# Crystals of space group Pmm2 that contain selenium: calculated formation energy and Fermi velocity

The table below lists the formation energy and Fermi velocity of 9 crystals of space group Pmm2 that contain selenium, calculated with PBEsol in GPAW.

```
crystal	formation energy (eV/atom)	mean Fermi velocity (×10⁵ m/s)
PdPtTeSe	-0.2217	3.9
CsTiSeO	-1.5371	2.0
VAuSeO	-0.6407	3.2
KTiSeO	-1.5618	1.9
RbTiSeO	-1.5359	1.9
VCuSeO	-0.8496	2.9
HgSnTeSe	-0.2099	6.9
VCuSeS	-0.4355	2.5
VCuTeSe	-0.1342	2.5
```

By and large, formation energy increases along with Fermi velocity across these crystals. Against the tendency, VAuSeO shows a higher Fermi velocity than VCuTeSe (3.2 ×10⁵ m/s vs. 2.5 ×10⁵ m/s), while its formation energy is lower (-0.6407 eV/atom vs. -0.1342 eV/atom).

Some of these crystals exist only on paper, and calculations like these do not tell which ones can be made.